The table gives the outward shift of the neighbours, defect formation energy and maximum shift of a host atom of 14 lithium vacancies, all of which I computed at the PBEsol level using the unnamed code.

```
crystal       crystal structure                                                defect  mean outward shift of neighbours (Å)  defect formation energy (eV)  max. shift of a host atom (Å)
LiTiO2                     R-3m                          Li vacancy, cell of 27 atoms                                  0.08                          1.56                           0.09
NaLiAsPN4                   I-4                          Li vacancy, cell of 31 atoms                                  0.08                          4.11                           0.09
Li7Mg                     P-6m2            Li vacancy (site 3 of 3), cell of 47 atoms                                 -0.03                          0.74                           0.09
LiF                   rock salt                          Li vacancy, cell of 53 atoms                                  0.10                          6.78                           0.10
Li2CrO4                    Cmcm            Li vacancy (6-fold site), cell of 27 atoms                                  0.09                          5.60                           0.10
LiIn2Ru                 Heusler                          Li vacancy, cell of 31 atoms                                 -0.11                          0.76                           0.11
Li2MnO3                    C2/m            Li vacancy (site 2 of 3), cell of 35 atoms                                  0.04                          4.13                           0.12
LiH                   rock salt                          Li vacancy, cell of 53 atoms                                  0.12                          3.12                           0.12
Li5BrCl4                 I4/mmm           Li vacancy (next to 6 Cl), cell of 49 atoms                                  0.10                          4.68                           0.12
NaLiTaNbO6                   R3                          Li vacancy, cell of 39 atoms                                  0.09                          5.47                           0.14
Li2NiO2                    Immm                          Li vacancy, cell of 44 atoms                                  0.11                          2.46                           0.15
Li2S               antifluorite                          Li vacancy, cell of 47 atoms                                  0.12                          1.34                           0.17
Li2BrCl                    P3m1  Li vacancy (next to 1 Br and 3 Cl), cell of 35 atoms                                  0.09                          4.77                           0.17
Li4Cd2SiGeO8                 Pm            Li vacancy (site 1 of 2), cell of 31 atoms                                  0.15                          5.38                           0.23
```

I observe a tendency for the maximum shift of a host atom to increase along with the outward shift of the neighbours, with some exceptions. An exception: the Li vacancy in LiH has a larger outward shift of the neighbours than the Li vacancy in Li2BrCl (0.12 Å against 0.09 Å), yet its maximum shift of a host atom of 0.12 Å is smaller than the 0.17 Å of the Li vacancy in Li2BrCl. Of all entries, the Li vacancy in Li4Cd2SiGeO8 has the largest outward shift of the neighbours (0.15 Å) and the Li vacancy in LiIn2Ru the smallest (-0.11 Å).

I consider neutral defects only, with energies taken relative to the pure elements as the reservoirs for exchanged atoms.